## Calculated lattice parameter a, formation energy and Young's modulus of crystals of space group P31m that contain nitrogen

Listed here are 12 crystals of space group P31m that contain nitrogen with their lattice parameter a, formation energy and Young's modulus. All values were calculated with PET-OMAD-S in UPET.

| crystal | a (Å) | formation energy (eV/atom) | Young's modulus (GPa) |
|---|---|---|---|
| ZrHf3Ti2C3N3 | 5.39 | −1.2838 | 340.71 |
| HfTaN | 5.39 | −1.2624 | 300.07 |
| TaVN2 | 5.05 | −1.2306 | 421.05 |
| Al6PN5 | 5.61 | −1.2228 | 233.60 |
| Mg3Si2GeN6 | 5.42 | −0.8087 | 211.61 |
| HfWCN | 5.14 | −0.7280 | 436.34 |
| TaWCN | 5.05 | −0.6849 | 548.77 |
| Al6As2PN3 | 6.06 | −0.5871 | 100.48 |
| Ga6PN5 | 5.70 | −0.4760 | 225.51 |
| Al3Ga3As5N | 6.64 | −0.4316 | 106.13 |
| Hf3W3C5N | 5.20 | −0.4062 | 376.36 |
| In6PN5 | 6.30 | 0.0050 | 119.71 |

- Among these crystals, the highest Young's modulus belongs to TaWCN, at 548.77 GPa, and the lowest to Al6As2PN3, at 100.48 GPa.
- On the whole, the Young's modulus runs against the lattice parameter a, with a larger lattice parameter a usually accompanied by a lower Young's modulus.
- For Al6PN5 and Mg3Si2GeN6, the tendency is reversed. Although Al6PN5 has the larger lattice parameter a (5.61 Å against 5.42 Å), its Young's modulus of 233.60 GPa is higher than that of Mg3Si2GeN6, 211.61 GPa.